For 13 crystals that contain cobalt, the density, formation energy and mean nearest-neighbour distance were calculated with PET-OMat-S in UPET and are given in the table. The mean atomic mass is given by the composition and needs no calculation.

| crystal | mean atomic mass (u) | density (g/cm³) | formation energy (eV/atom) | mean nearest-neighbour distance (Å) |
|---|---|---|---|---|
| Co3RuSi4 (R3) | 48.8 | 7.04 | −0.597 | 2.3191 |
| CoNiSi2 (Pmn2_1) | 43.4 | 6.05 | −0.506 | 2.2786 |
| NbAlCo2 (Heusler) | 59.4 | 7.43 | −0.419 | 2.5847 |
| YCoC2 (Amm2) | 43.0 | 5.93 | −0.413 | 1.8350 |
| CoNi2Si6 (P-3m1) | 38.3 | 4.87 | −0.407 | 2.3144 |
| CoNiRuSi6 (I4mm) | 43.0 | 5.18 | −0.376 | 2.3453 |
| ZrCo6Ge6 (P6/mmm) | 67.7 | 8.48 | −0.339 | 2.4585 |
| FeCoNi2B2 (Fmm2) | 42.3 | 8.03 | −0.263 | 2.1245 |
| Ta4Co6CuRh (Cm) | 103.7 | 13.06 | −0.180 | 2.4947 |
| MnCoPd2 (Pmmm) | 81.7 | 9.65 | −0.061 | 2.6793 |
| Co2NiCu (P3m1) | 60.0 | 9.02 | 0.038 | 2.4536 |
| MnCo2Pd2 (R3m) | 77.1 | 9.58 | 0.050 | 2.5391 |
| CoCu7 (Pmmm) | 63.0 | 8.95 | 0.063 | 2.5248 |

The density and the formation energy tend to rise together across the table. The tendency does not hold for Co3RuSi4 and CoNi2Si6. Although Co3RuSi4 has a higher density, 7.04 g/cm³ against 4.87 g/cm³, its formation energy of −0.597 eV/atom is lower than the −0.407 eV/atom of CoNi2Si6. Crystals that contain copper, 3 in number, have a mean formation energy of −0.026 eV/atom, while the rest average −0.333 eV/atom. The highest formation energy in the table belongs to CoCu7, at 0.063 eV/atom, and the lowest to Co3RuSi4, at −0.597 eV/atom.